## Distance to the site's neighbours and substitution energy, calculated for strontium-doped crystals

The table lists the distance to the site's neighbours and substitution energy of 15 strontium-doped crystals, calculated with PET-OMat-S in UPET.

```json
[
  {"crystal": "LaHg2", "crystal structure": "P6/mmm", "defect": "Sr-doped, −3% biaxial strain in the (0001) plane, cell of 36 atoms", "mean distance to neighbours (Å)": 3.57, "substitution energy (eV)": 0.04},
  {"crystal": "YGa5Co", "crystal structure": "P4/mmm", "defect": "Sr-doped, cell of 28 atoms", "mean distance to neighbours (Å)": 3.05, "substitution energy (eV)": 1.57},
  {"crystal": "CsCdF3", "crystal structure": "R-3m", "defect": "Sr-doped, +3% biaxial strain in the (111) plane, cell of 40 atoms", "mean distance to neighbours (Å)": 3.01, "substitution energy (eV)": -1.79},
  {"crystal": "CaPt5", "crystal structure": "P6/mmm", "defect": "Sr-doped, cell of 36 atoms", "mean distance to neighbours (Å)": 3.39, "substitution energy (eV)": -0.08},
  {"crystal": "BaPt2S3", "crystal structure": "P4_12_12", "defect": "Sr-doped, cell of 24 atoms", "mean distance to neighbours (Å)": 3.41, "substitution energy (eV)": 0.35},
  {"crystal": "Y3Sc4N7", "crystal structure": "R3m", "defect": "Sr-doped, cell of 42 atoms", "mean distance to neighbours (Å)": 2.53, "substitution energy (eV)": 3.57},
  {"crystal": "ThPt2", "crystal structure": "cubic Laves", "defect": "Sr-doped, cell of 24 atoms", "mean distance to neighbours (Å)": 3.30, "substitution energy (eV)": 0.16},
  {"crystal": "Ba2SiTe4", "crystal structure": "P2_1/m", "defect": "Sr-doped, cell of 28 atoms", "mean distance to neighbours (Å)": 3.52, "substitution energy (eV)": 0.45},
  {"crystal": "Na2Cd3S4", "crystal structure": "P-43m", "defect": "Sr-doped, cell of 36 atoms", "mean distance to neighbours (Å)": 2.85, "substitution energy (eV)": -1.48},
  {"crystal": "CdS", "crystal structure": "zinc blende", "defect": "Sr-doped, cell of 32 atoms", "mean distance to neighbours (Å)": 2.83, "substitution energy (eV)": -2.26},
  {"crystal": "ThTc2Si2", "crystal structure": "I4/mmm", "defect": "Sr-doped, +1.6% biaxial strain in the (001) plane, cell of 25 atoms", "mean distance to neighbours (Å)": 3.33, "substitution energy (eV)": 1.68},
  {"crystal": "LaPt5", "crystal structure": "P6/mmm", "defect": "Sr-doped, cell of 36 atoms", "mean distance to neighbours (Å)": 3.40, "substitution energy (eV)": 1.37},
  {"crystal": "BaZrO3", "crystal structure": "cubic perovskite", "defect": "Sr-doped, cell of 40 atoms", "mean distance to neighbours (Å)": 2.96, "substitution energy (eV)": 0.13},
  {"crystal": "K4CdAs2", "crystal structure": "R-3m", "defect": "Sr-doped, cell of 28 atoms", "mean distance to neighbours (Å)": 3.73, "substitution energy (eV)": -0.74},
  {"crystal": "KBi2", "crystal structure": "I4_1/amd", "defect": "Sr-doped, +3.6% biaxial strain in the (001) plane, cell of 24 atoms", "mean distance to neighbours (Å)": 4.01, "substitution energy (eV)": -0.46}
]
```

No clear link between the substitution energy and the distance to the site's neighbours appears in these data. The distance to the site's neighbours of Sr-doped KBi2 is the largest in the table, at 4.01 Å, and that of Sr-doped Y3Sc4N7 the smallest, at 2.53 Å. Defect energies are for neutral defects, with atoms exchanged with the pure elements.